# Minimum direct gap and maximum zone-centre phonon frequency without LO shift for a set of crystals that contain arsenic

Calculations with PBEsol in Quantum ESPRESSO 7.5 gave the minimum direct gap and maximum zone-centre phonon frequency without LO shift of the 16 crystals that contain arsenic in this table.

```
crystal    structure  minimum direct gap (eV)  max. phonon at Γ, no LO shift (cm⁻¹)
B4AsN3         P-43m                    0.408                                  1139
B3SbAsP         Imm2                    0.472                                   722
Ba2PbAs2      Cmc2_1                    0.552                                   166
KSr2AsCl2      P-6m2                    0.557                                   196
RbMg2AsSe      I-4m2                    0.658                                   316
Sr2AuAs      Heusler                    0.750                                   128
Al4SbAs2P         Pm                    0.905                                   415
AlIn2AsP2       Imm2                    0.971                                   418
AlCdAsSe         R3m                    0.993                                   339
CaZnAsF       P4/nmm                    1.085                                   308
ZnAlAsS          R3m                    1.157                                   407
B4SbAs3           Cm                    1.178                                   703
Mg3AsP          Pmm2                    1.182                                   363
BaSrAsI          R3m                    1.262                                   146
Ga4AsP3        P-4m2                    1.364                                   374
InAsO4        I4_1/a                    1.499                                   774
```

The largest minimum direct gap belongs to InAsO4, at 1.499 eV, and the smallest minimum direct gap to B4AsN3, at 0.408 eV. Across this table, minimum direct gap and maximum zone-centre phonon frequency without LO shift vary without a clear connection. The mean minimum direct gap is 0.686 eV among the 3 crystals that contain boron and 0.995 eV among the rest.